Calculated surface energy and mean nearest-neighbour distance for films with (100) faces

For 7 films with (100) faces the table gives surface energy and mean nearest-neighbour distance. The numbers were calculated with PET-MAD-S 1.6, run in UPET.

```
crystal	crystal structure	film	surface energy (J/m²)	mean nearest-neighbour distance (Å)
NbMo(100)	Cmmm	4.8 Å	3.0	2.68
TaWSi4(100)	C2/m	4.0 Å	1.9	2.51
LuOs2Si2(100)	I4/mmm	6.2 Å	2.6	2.48
Pt2SiGe(100)	Pmma	4.9 Å	0.7	2.45
ZrCuSiP(100)	P4/nmm	5.3 Å	2.0	2.43
PtSi(100)	Pnma	11.1 Å	1.5	2.39
Sc2InN3(100)	C2/m	4.7 Å	2.7	2.20
```

In this table, surface energy and mean nearest-neighbour distance show no clear relation. Looking at mean nearest-neighbour distance, the range runs from 2.20 Å for Sc2InN3(100) up to 2.68 Å for NbMo(100).